For 12 crystals of space group R-3 that contain oxygen we calculated the maximum atomic spin moments with HSE06, using VASP, and the results are collected in the table below. The crystal structures had been relaxed beforehand with r2SCAN. The column of mean atomic masses is derived from the formulas, not from the calculations.

```
crystal	mean atomic mass (u)	max. spin moment of an atom (μB)
Mn3WO6	44.46	4.562
MnSnO3	44.33	4.572
La2AlRuO6	50.19	0.832
AlRuBi2O6	64.20	0.760
MnSiO3	26.20	4.551
Mn3TeO6	38.84	4.588
Sc2AlRuO6	31.40	0.885
TiMnO3	30.16	4.533
TiNiO3	30.91	1.713
MnGeO3	35.11	4.556
ZrNiO3	39.58	1.730
CoNiO3	33.12	1.311
```

Across the table, the maximum atomic spin moment ranges from 0.760 μB for AlRuBi2O6 to 4.588 μB for Mn3TeO6. Sorting the crystals by mean atomic mass gives no clear ordering of the maximum atomic spin moment.